Calculated lattice parameter a, bulk modulus, density and Young's modulus of crystals of space group P3m1

For 6 crystals of space group P3m1, the lattice parameter a, bulk modulus, density and Young's modulus below were computed with r2SCAN+D4 using the unnamed code.

\begin{tabular}{lrrrr}
\hline
crystal & a (Å) & bulk modulus (GPa) & density (g/cm³) & Young's modulus (GPa) \\
\hline
ZnCdO2 & 3.37 & 122.6 & 6.32 & 66.75 \\
Ga3InSe2S2 & 3.74 & 31.0 & 4.65 & 47.09 \\
Al4TeSe2S & 3.79 & 28.4 & 3.42 & 43.55 \\
Ga4TeSe2S & 3.80 & 29.6 & 4.89 & 45.98 \\
AlGaTeSe & 3.92 & 26.9 & 4.51 & 41.57 \\
MgHg3S4 & 4.14 & 60.2 & 6.28 & 42.34 \\
\hline
\end{tabular}

Where the bulk modulus is higher, the density tends to be higher too. Ga3InSe2S2 goes against this: its bulk modulus is higher than that of Ga4TeSe2S (31.0 GPa against 29.6 GPa), yet its density is lower (4.65 g/cm³ against 4.89 g/cm³). The 3 crystals that contain tellurium have a mean density of 4.27 g/cm³, the others one of 5.75 g/cm³. The density ranges from 3.42 g/cm³ for Al4TeSe2S to 6.32 g/cm³ for ZnCdO2.